The table below lists the surface energy and band gap of 6 films with (10-10) faces, all calculated with AM05 in SIESTA.

| crystal | crystal structure | film | surface energy (J/m²) | band gap (eV) |
|---|---|---|---|---|
| MgZnSe2(10-10) | P6_3mc | 7.2 Å | 0.4 | 2.00 |
| AlP(10-10) | wurtzite | 10.0 Å | 0.8 | 1.75 |
| MgTe(10-10) | NiAs type | 14.7 Å | 0.5 | 1.27 |
| NiCuSb2(10-10) | P-3m1 | 7.0 Å | 0.9 | 0.00 |
| PtTe2(10-10) | CdI2 type | 14.0 Å | 0.7 | 0.00 |
| Zr2BC(10-10) | R-3m | 4.8 Å | 2.8 | 0.00 |

There is a general tendency for the surface energy to be lower where the band gap is larger. One deviation concerns AlP(10-10) and MgTe(10-10), where the band gap is larger for AlP(10-10) (1.75 eV, compared with 1.27 eV for MgTe(10-10)) but the surface energy of AlP(10-10) (0.8 J/m²) is higher than that of MgTe(10-10) (0.5 J/m²).